## Computed volume per atom and formation energy for crystals of space group R3m

For 10 crystals of space group R3m, we calculated the volume per atom and formation energy with r2SCAN, using the unnamed plane-wave code. The results are collected in the table below.

```
crystal,volume per atom (Å³),formation energy (eV/atom)
HfGe2N4,11.206,-0.49
Zn3GaInO6,11.744,-1.79
ZrTiSiN,14.081,-1.13
Ti2AlNi2P,14.433,-0.75
Al4Ga3P7,20.437,-0.65
Al2In3P5,23.569,-0.50
Al3Ga2Sb2P3,23.731,-0.41
Al2In3As5,26.140,-0.46
GeSn4Te2S3,27.091,-0.26
Al2In3Sb5,32.831,-0.24
```

Crystals with a higher formation energy tend to have a larger volume per atom as well, although the trend is not strict. HfGe2N4 runs against this trend. Its formation energy is higher than that of Ti2AlNi2P (−0.49 eV/atom against −0.75 eV/atom), yet its volume per atom is smaller (11.206 Å³ against 14.433 Å³).

Averaged over the 6 crystals that contain aluminium, the volume per atom is 23.524 Å³. For the remaining crystals, the average is 16.030 Å³. The volume per atom rises steadily through the series Al2In3P5 23.569 Å³, Al2In3As5 26.140 Å³, Al2In3Sb5 32.831 Å³, in which one element moves down its group. The largest volume per atom in the table belongs to Al2In3Sb5 (32.831 Å³), and the smallest to HfGe2N4 (11.206 Å³).